Mean nearest-neighbour distance and minimum direct gap of single layers that contain tellurium

For 16 single layers that contain tellurium, the table gives the mean nearest-neighbour distance and minimum direct gap as calculated with PBE in the unnamed plane-wave code.

<table>
<tr><th>crystal</th><th>mean nearest-neighbour distance (Å)</th><th>minimum direct gap (eV)</th></tr>
<tr><td>Sc3BiTe4Se2</td><td>2.839</td><td>0.759</td></tr>
<tr><td>Bi4Te3Se3</td><td>2.981</td><td>1.263</td></tr>
<tr><td>Al4TeSeS2</td><td>2.397</td><td>1.541</td></tr>
<tr><td>InBiTe2Se</td><td>2.920</td><td>0.478</td></tr>
<tr><td>TiTeSe</td><td>2.629</td><td>0.577</td></tr>
<tr><td>Bi4Te3Se2S</td><td>2.994</td><td>1.179</td></tr>
<tr><td>ScBiTe3</td><td>2.982</td><td>1.388</td></tr>
<tr><td>InSbTe2Se</td><td>2.882</td><td>0.157</td></tr>
<tr><td>Bi2Sb2Te5S</td><td>2.951</td><td>1.041</td></tr>
<tr><td>In2Sb2Te5S</td><td>2.839</td><td>0.658</td></tr>
<tr><td>Sb4Te3Se2S</td><td>2.902</td><td>0.949</td></tr>
<tr><td>MoTeSe</td><td>2.622</td><td>1.275</td></tr>
<tr><td>Bi2P2Te2SeS3</td><td>2.523</td><td>0.925</td></tr>
<tr><td>Sb2As2Te5S</td><td>2.817</td><td>0.508</td></tr>
<tr><td>GaInTe3</td><td>2.745</td><td>0.259</td></tr>
<tr><td>MoTeS</td><td>2.511</td><td>1.307</td></tr>
</table>

The largest mean nearest-neighbour distance belongs to Bi4Te3Se2S at 2.994 Å, the smallest mean nearest-neighbour distance to Al4TeSeS2 at 2.397 Å. There is no clear link between mean nearest-neighbour distance and minimum direct gap here. Compare InSbTe2Se and Sb4Te3Se2S: nearly equal mean nearest-neighbour distance (2.882 Å, 2.902 Å), clearly different minimum direct gap (0.157 eV, 0.949 eV).